For 9 crystals that contain oxygen, the maximum atomic spin moment and degree of spin polarisation near the Fermi level were determined by calculation. The method was PBEsol and the code was FLEUR. All structures had been optimised with r2SCAN before the present calculations. The mean atomic mass listed in the table is obtained from the composition alone and not from the calculations.

| crystal | structure | max. spin moment of an atom (μB) | mean atomic mass (u) | degree of spin polarisation (%) |
|---|---|---|---|---|
| TiFeO3 | R3c | 3.6 | 30 | 100.00 |
| CrO2 | P4_2/mnm | 1.8 | 28 | 100.00 |
| FeO | rock salt | 3.6 | 36 | 97.87 |
| Sr2HfRuO6 | I4/m | 1.2 | 55 | 96.42 |
| Sr2HfRuO6 | C2/m | 1.2 | 55 | 96.35 |
| LaTiAl2O6 | P-3m1 | 0.9 | 34 | 93.48 |
| NaNiO2 | C2/m | 0.7 | 28 | 89.48 |
| SrRuO3 | I4/mcm | 1.0 | 47 | 20.54 |
| BaRuO3 | cubic perovskite | 1.0 | 57 | 5.69 |

In broad terms, the degree of spin polarisation near the Fermi level tends to be higher where the maximum atomic spin moment is larger. BaRuO3 and NaNiO2 run counter to this tendency. The maximum atomic spin moment of BaRuO3 (1.0 μB) exceeds that of NaNiO2 (0.7 μB), whereas the degree of spin polarisation near the Fermi level of BaRuO3 (5.69 %) is lower than that of NaNiO2 (89.48 %).